Calculated net spin moments per atom for crystals that contain titanium

The net spin moments per atom tabulated here were calculated for 12 crystals that contain titanium. The calculations used MS2 and were run in VASP 6.6.1. The crystal structures were relaxed beforehand with r2SCAN, a different method from the one used for the values here. Mean atomic masses are included for reference. They are fixed by the composition and do not come from the calculations.

```
crystal     structure  net moment per atom (μB)  mean atomic mass (u)
TiAlO3            R3c                      0.20                    25
TiMnO3            R-3                      0.00                    30
Ti2MnO4        spinel                      0.43                    31
TiN           WC type                      0.35                    31
Ti2CoO4        spinel                      0.14                    31
Ti2NbMoO8        C222                      0.25                    34
Sr2TiRuO6      P4/mmm                      0.20                    42
HfTiMo2O8        P2/m                      0.33                    46
LaTiTaNbO8         P2                      0.08                    49
TiCoGe          P-62m                      0.33                    60
Ti2FeCoSb2        R3m                      0.17                    76
TiHg           P4/nmm                      0.24                   124
```

The largest net spin moment per atom in the table belongs to Ti2MnO4 (0.43 μB). The smallest net spin moment per atom belongs to TiMnO3 (0.00 μB). The mean atomic mass and the net spin moment per atom do not appear to be related in any consistent way here. Calculations of this sort leave open whether each of these crystals can be made. Some have so far existed only on paper.